## Values of effective hole masses calculated for crystals of three elements

Calculations with mBEEF, carried out in VASP 6.6.1, provided the effective hole masses of the 8 crystals of three elements given in the table. The structures used here were obtained from a previous relaxation with HSE06. The mean atomic mass is given for reference and is derived from the chemical formula alone.

| crystal | hole mass (mₑ) | mean atomic mass (u) |
|---|---|---|
| LuNbO4 (I4_1/a) | 2.15 | 55.31 |
| NbBiO4 (I4_1/a) | 1.27 | 60.98 |
| Mg2PN3 (Cmc2_1) | 1.20 | 20.27 |
| AlCuS2 (R-3m) | 0.78 | 38.66 |
| YCuS2 (R-3m) | 0.71 | 54.14 |
| GaCuS2 (R-3m) | 0.68 | 49.35 |
| ScCuS2 (R-3m) | 0.56 | 43.16 |
| AgSbS (Pnma) | 0.25 | 87.23 |

Within this set, the effective hole masses and mean atomic masses show no evident correlation. A mean effective hole mass of 0.60 mₑ is obtained for the 5 crystals that contain sulfur, compared with 1.54 mₑ for the rest.